# Worked example on crystals of two elements: bulk modulus and Young's modulus

Using SIESTA with optB88-vdW, the bulk modulus and Young's modulus were calculated for each of 12 crystals of two elements, and the table records the results.

| crystal | bulk modulus (GPa) | Young's modulus (GPa) |
|---|---|---|
| HfTe2 (Pa-3) | 69.62 | 70 |
| NaBr (rock salt) | 22.59 | 33 |
| HgTe (zinc blende) | 48.05 | 32 |
| SnO2 (Pbcn) | 152.90 | 176 |
| TiS3 (P2_1/m) | 46.14 | 65 |
| ScP (rock salt) | 103.94 | 166 |
| CoPt3 (Cu3Au type) | 222.68 | 218 |
| ZnO (rock salt) | 205.21 | 241 |
| CdO (P4_2/mnm) | 83.94 | 28 |
| AlCo3 (Cu3Au type) | 185.83 | 115 |
| CdO (zinc blende) | 101.14 | 44 |
| Mg2Sn (antifluorite) | 41.33 | 71 |

When the crystals were compared by Young's modulus and by bulk modulus, a higher Young's modulus was mostly matched by a higher bulk modulus. For Mg2Sn compared with CdO (P4_2/mnm), the tendency was reversed. The Young's modulus was 71 GPa against 28 GPa, while the bulk modulus was 41.33 GPa against 83.94 GPa, so Mg2Sn had the higher Young's modulus and still the lower bulk modulus. We also recorded an exception for HfTe2 against CdO (zinc blende). With Young's modulus values of 70 GPa and 44 GPa, HfTe2 was the one with the higher Young's modulus, but its bulk modulus (69.62 GPa) was lower than that of CdO (zinc blende) (101.14 GPa). The highest bulk modulus in the table belonged to CoPt3, at 222.68 GPa, while NaBr had the lowest bulk modulus, at 22.59 GPa.